# Table of mean nearest-neighbour distance, band gap and electron affinity, films that contain silver

For 11 films that contain silver, mean nearest-neighbour distance, band gap and electron affinity were computed. The method was PBEsol, and the program was VASP. The table shows the results.

| crystal | crystal structure | film | mean nearest-neighbour distance (Å) | band gap (eV) | electron affinity (eV) |
|---|---|---|---|---|---|
| Zn2AgBO4(100) | I-42m | 7.1 Å | 1.692 | 0.74 | 5.80 |
| InAgGe2O6(11-20) | R-3 | 10.4 Å | 1.894 | 1.22 | 5.69 |
| CuAgS(100) | Cmcm | 5.8 Å | 2.254 | 1.64 | 3.82 |
| AgAuS(100) | Cmcm | 8.9 Å | 2.413 | 1.07 | 4.39 |
| Ag2SO4(010) | Fddd | 11.3 Å | 1.716 | 1.22 | 4.91 |
| LiAgCl2(11-20) | R-3m | 7.4 Å | 2.431 | 2.54 | 3.33 |
| Ag2S(100) | Cmcm | 4.7 Å | 2.355 | 2.06 | 3.53 |
| TiAg4S4(100) | I-42m | 5.9 Å | 2.343 | 1.31 | 4.55 |
| LiAgF2(11-20) | P6_3/mmc | 7.3 Å | 2.022 | 1.72 | 4.46 |
| GaAgO2(11-20) | R-3m | 6.0 Å | 1.928 | 0.87 | 4.56 |
| Ag2CO3(001) | P2_1/m | 9.8 Å | 1.564 | 1.15 | 5.00 |

Where the band gap is larger, the electron affinity is mostly smaller. Compare InAgGe2O6(11-20) and GaAgO2(11-20). For InAgGe2O6(11-20), the band gap is 1.22 eV, for GaAgO2(11-20) it is 0.87 eV. So the band gap of InAgGe2O6(11-20) is larger. But the electron affinity of InAgGe2O6(11-20), 5.69 eV, is larger than that of GaAgO2(11-20), 4.56 eV. Of the crystals in the table, 5 contain oxygen. Mean band gap of this group: 1.04 eV. Mean band gap of the others: 1.72 eV.